Crystals that contain gold: calculated shear modulus, Debye temperature and bulk modulus

This table contains 7 crystals that contain gold. Their shear modulus, Debye temperature and bulk modulus were computed in MACE with MACE-MPA-0.

| crystal | structure | shear modulus (GPa) | elastic Debye temperature (K) | bulk modulus (GPa) |
|---|---|---|---|---|
| AuPd | P4/mmm | 38 | 207.5 | 139.50 |
| LaCeAu2Bi2Sb2 | Pmm2 | 27 | 180.6 | 60.40 |
| LiMg3Au2 | P-3m1 | 27 | 243.9 | 56.61 |
| FeAu7 | Fm-3m | 20 | 141.0 | 124.48 |
| Ag2AuSn | Pmm2 | 15 | 143.5 | 71.18 |
| Au4PbBi | F-43m | 14 | 115.3 | 80.54 |
| Ga2Au | antifluorite | 14 | 150.8 | 67.15 |

- Where the Debye temperature is higher, the shear modulus is mostly higher too.
- Against the trend, a higher Debye temperature is found for Ga2Au than for FeAu7 (150.8 K and 141.0 K), whereas the shear modulus of Ga2Au is lower: 14 GPa, compared with 20 GPa.
- The Debye temperature ranges from 115.3 K for Au4PbBi to 243.9 K for LiMg3Au2.